This section reports minimum optical phonon frequency, density and volume per atom of 16 crystals that contain silicon, computed with GFN1-xTB in tblite 0.8.0.

```
crystal            min. optical phonon at Γ (cm⁻¹)  density (g/cm³)  volume per atom (Å³)
SiGeSn2 (P-4m2)                               19.3             5.03                  27.9
SiGe2Sn3 (Cm)                                 22.0             5.26                  27.9
SiGe2Sn (I-42d)                               40.6             4.81                  25.2
Si3Ge3Sn2 (P3m1)                              29.1             4.46                  25.1
Si7Sn3 (Imm2)                                 20.8             3.74                  24.6
Si3Sn (R3m)                                   58.0             3.49                  24.1
Si4GeSn (P3m1)                                42.4             3.52                  23.9
SiGe3 (Cmcm)                                  47.1             4.30                  23.7
SiGe3 (C2/m)                                  70.0             4.31                  23.7
Si5GeSn2 (Cmm2)                               50.9             3.96                  23.6
CoSi2 (fluorite)                             307.2             4.66                  13.7
Si4SnC7 (P-6)                               -133.5             3.27                  13.3
Co3PdSi4 (Pm)                                106.2             6.22                  13.2
Si4PbC5 (R3m)                                 78.6             5.12                  12.3
Si4GePbN8 (F-43m)                            146.3             5.90                  10.1
Si5CN8 (I-4)                                 238.0             3.31                   9.5
```

The highest minimum optical phonon frequency in the table belongs to CoSi2 (307.2 cm⁻¹), the lowest to Si4SnC7 (-133.5 cm⁻¹). Crystals with a higher minimum optical phonon frequency tend to have a smaller volume per atom, though not in every case. A counterexample is Si3Sn against Si4SnC7: its minimum optical phonon frequency is higher (58.0 cm⁻¹ against -133.5 cm⁻¹), but its volume per atom of 24.1 Å³ is larger than the 13.3 Å³ of Si4SnC7. Averaged over the 9 crystals that contain tin, the minimum optical phonon frequency is 16.6 cm⁻¹, against 141.9 cm⁻¹ for the remaining crystals.

A negative value in this table stands for an imaginary phonon frequency and means that the structure is unstable in this form.